Listed below are 16 films that contain germanium with their electron affinity and ionisation energy, as calculated with PBE in SIESTA 5.4.2. The geometries used here came from an earlier relaxation with PBEsol.

| crystal | crystal structure | film | electron affinity (eV) | ionisation energy (eV) |
|---|---|---|---|---|
| GeSnO4(010) | P2_1/c | 4.9 Å | 6.167 | 7.433 |
| GeO2(001) | rutile | 5.8 Å | 5.766 | 7.994 |
| Si2GeC(010) | Cm | 6.9 Å | 4.274 | 4.346 |
| SiGe(10-10) | wurtzite | 16.9 Å, H-capped | 3.563 | 4.293 |
| Mg6SiGe2(001) | Immm | 20.2 Å | 3.265 | 3.646 |
| Si3GeSnC3(11-20) | R3m | 8.4 Å | 4.321 | 4.359 |
| Si3Ge2C(100) | Imm2 | 9.0 Å | 4.699 | 4.750 |
| SnGeSiC(11-20) | R3m | 7.5 Å | 4.262 | 4.396 |
| HfGeO4(010) | P2_1/m | 3.9 Å | 2.704 | 7.375 |
| GeTe(10-10) | NiAs type | 7.4 Å | 4.052 | 4.144 |
| Si3GeSn2(100) | Imm2 | 4.1 Å, H-capped | 3.307 | 4.841 |
| Ge2Sn3C(11-20) | P3m1 | 8.1 Å | 4.104 | 4.221 |
| Sr2Ca2SiGe(100) | Pmn2_1 | 7.4 Å | 2.049 | 2.132 |
| GeSn2C(11-20) | R3m | 5.8 Å | 4.012 | 4.211 |
| Ga2SiGeO7(010) | Cm | 12.4 Å | 4.767 | 7.465 |
| LaCuGe(11-20) | P6_3/mmc | 4.3 Å | 3.148 | 3.182 |

The table showed a tendency for crystals of higher ionisation energy to have a larger electron affinity. Not every crystal followed this tendency. HfGeO4(010), with an ionisation energy of 7.375 eV, had a higher ionisation energy than Ge2Sn3C(11-20) (4.221 eV), yet its electron affinity of 2.704 eV was smaller than the 4.104 eV of Ge2Sn3C(11-20).